### Outward shift of the neighbours, defect formation energy and maximum shift of a host atom calculated for yttrium vacancies

The table summarizes the outward shift of the neighbours, defect formation energy and maximum shift of a host atom computed for 15 yttrium vacancies, using the MACE-MPA-0 method as implemented in MACE.

\begin{tabular}{lrrrrr}
\hline
crystal & crystal structure & defect & mean outward shift of neighbours (Å) & defect formation energy (eV) & max. shift of a host atom (Å) \\
\hline
Y4AsClO4 & P2/m & Y vacancy (site 2 of 2), cell of 29 atoms & 0.34 & 5.152 & 0.7 \\
Y2Sc4O9 & R3 & Y vacancy (7-fold site), cell of 59 atoms & 0.30 & 9.057 & 0.5 \\
YTaO4 & P2/c & Y vacancy, cell of 23 atoms & 0.27 & 12.567 & 0.8 \\
Y3Sc2AlN6 & P2/m & Y vacancy (site 1 of 2), cell of 23 atoms & 0.14 & 7.150 & 0.2 \\
Y2ScGaN4 & R3m & Y vacancy (site 2 of 2), cell of 31 atoms & 0.12 & 6.007 & 0.1 \\
YSc2N3 & P2/m & Y vacancy, cell of 23 atoms & 0.11 & 7.959 & 0.2 \\
YSc2InN4 & R3m & Y vacancy, cell of 31 atoms & 0.11 & 5.824 & 0.1 \\
YB6 & Pm-3m & Y vacancy, cell of 27 atoms & 0.00 & 3.541 & 0.0 \\
YNi2Si2 & I4/mmm & Y vacancy, cell of 24 atoms & -0.01 & 4.421 & 0.0 \\
YAl2 & cubic Laves & Y vacancy, cell of 23 atoms & -0.01 & 2.367 & 0.2 \\
YRh3C & Pm-3m & Y vacancy, cell of 39 atoms & -0.02 & 4.671 & 0.0 \\
YCuAs2 & P4/nmm & Y vacancy, cell of 31 atoms & -0.04 & 4.128 & 0.2 \\
YPdSb & half-Heusler & Y vacancy, cell of 23 atoms & -0.06 & 3.960 & 0.1 \\
Y4TeSe2 & R-3m & Y vacancy (6-fold site), cell of 27 atoms & -0.07 & 1.025 & 0.1 \\
YGa3 & P6\_3/mmc & Y vacancy, cell of 23 atoms & -0.18 & 0.509 & 0.3 \\
\hline
\end{tabular}

With 0.34 Å, the outward shift of the neighbours of the Y vacancy in Y4AsClO4 is the largest in the set. The smallest outward shift of the neighbours, -0.18 Å, is calculated for the Y vacancy in YGa3. A broad positive correlation between defect formation energy and outward shift of the neighbours is observed, with a higher defect formation energy mostly going together with a larger outward shift of the neighbours.

An exception is provided by the Y vacancy in YSc2N3 and the Y vacancy in Y4AsClO4: the Y vacancy in YSc2N3 has the higher defect formation energy (7.959 eV against 5.152 eV), yet its outward shift of the neighbours is smaller (0.11 Å against 0.34 Å). A mean outward shift of the neighbours of 0.30 Å is found for the 3 crystals that contain oxygen, and of 0.01 Å for the others. The defects are treated as neutral, and their energies refer to atoms exchanged with the pure elements.